The following table gives the Fermi velocity, lattice parameter c, density and density of states near the Fermi level for 6 crystals of the NiAs type. Every entry is the result of a PBE+D3(BJ) calculation performed with CP2K 2026.2.

| crystal | mean Fermi velocity (×10⁵ m/s) | c (Å) | density (g/cm³) | DOS within 0.2 eV of the Fermi level (states/eV per atom) |
|---|---|---|---|---|
| AuSn | 11.368 | 5.5868 | 11.329 | 0.3 |
| CuSn | 11.327 | 5.0399 | 7.967 | 0.3 |
| CaSi | 9.720 | 8.9560 | 2.353 | 0.3 |
| GaP | 7.576 | 6.0833 | 4.986 | 0.4 |
| AlAs | 6.744 | 5.9357 | 4.723 | 0.2 |
| InP | 6.577 | 6.5750 | 5.784 | 0.4 |

The highest density in the table belongs to AuSn and the lowest to CaSi. I find that lattice parameter c and density tend to move in opposite directions: where the lattice parameter c is larger, the density is usually lower. Consider InP and AlAs. The lattice parameter c is 6.5750 Å for InP and 5.9357 Å for AlAs, so InP has the larger lattice parameter c. Its density, however, is higher: 5.784 g/cm³, as against 4.723 g/cm³.